For 11 crystals of three elements, the elastic constant C33 and shear modulus were computed with PBEsol using the unnamed code, and the results are collected in the following table.

| crystal | structure | C33 (GPa) | shear modulus (GPa) |
|---|---|---|---|
| MgGa2Te4 | I-4 | 44.8 | 15.6 |
| Lu3Sb2S | P-3m1 | 122.4 | 46.6 |
| ZnNiSn2 | P-3m1 | 161.4 | 39.9 |
| Ti3Cu2W | P4/mmm | 175.1 | 50.9 |
| BaMo3Te3 | P6_3/m | 195.4 | 32.4 |
| ScIn5N6 | P31m | 205.9 | 50.4 |
| Ti3GaN2 | P6_3/mmc | 335.1 | 131.0 |
| Hf2CO | P-3m1 | 400.5 | 130.4 |
| Mo2AlC | P-6m2 | 412.4 | 128.8 |
| ScZrN2 | R-3m | 446.8 | 174.7 |
| Si3Ge3N8 | R-3m | 628.6 | 209.2 |

In general, the shear modulus is higher where the elastic constant C33 is higher. A counterexample is BaMo3Te3, whose elastic constant C33 (195.4 GPa) is higher than that of Lu3Sb2S (122.4 GPa) but whose shear modulus (32.4 GPa) is lower than the value for Lu3Sb2S (46.6 GPa).

A further exception is found for Mo2AlC and Ti3GaN2: Mo2AlC has the higher elastic constant C33 (412.4 GPa against 335.1 GPa), yet its shear modulus is lower than that of Ti3GaN2 (128.8 GPa against 131.0 GPa). A mean shear modulus of 141.3 GPa is obtained for the 4 crystals that contain nitrogen, compared with 63.5 GPa for the others. Of the crystals listed, Si3Ge3N8 has the highest shear modulus, 209.2 GPa, and MgGa2Te4 has the lowest shear modulus, 15.6 GPa.